### A computational survey of maximum atomic spin moment and mean nearest-neighbour distance in films with (0001) faces

For 12 films with (0001) faces, the maximum atomic spin moment and mean nearest-neighbour distance given below were computed with VASP at the PBEsol level.

```
crystal         crystal structure                     film  max. spin moment of an atom (μB)  mean nearest-neighbour distance (Å)
Fe2O3(0001)                  R-3c                    8.8 Å                               3.4                                1.839
TiNiO3(0001)                  R-3                   13.6 Å                               1.4                                1.885
CoRh2Si2(0001)                  –  10 Å, Co at the surface                               0.6                                2.354
Co(0001)                 P6_3/mmc                    4.0 Å                               1.7                                2.357
TaCo3(0001)                  R-3m                    4.1 Å                               1.0                                2.417
CoNi2(0001)                     –  12 Å, Ni at the surface                               1.7                                2.425
Ni(0001)                      hcp                    8.0 Å                               0.7                                2.431
Ce2SeO2(0001)                   –  12 Å, Se at the surface                               0.8                                2.505
Co2Rh3(0001)                    –  11 Å, Co at the surface                               1.9                                2.531
GdCl3(0001)                P6_3/m                    8.1 Å                               6.8                                2.687
Ti6AlPb(0001)                   –  10 Å, Al at the surface                               0.5                                2.747
Gd(0001)                      hcp                    8.5 Å                               7.1                                3.448
```

The largest maximum atomic spin moment in the table, 7.1 μB, belongs to Gd(0001), and the smallest, 0.5 μB, to Ti6AlPb(0001). A comparison of the mean nearest-neighbour distance with the maximum atomic spin moment yields no discernible pattern across this set.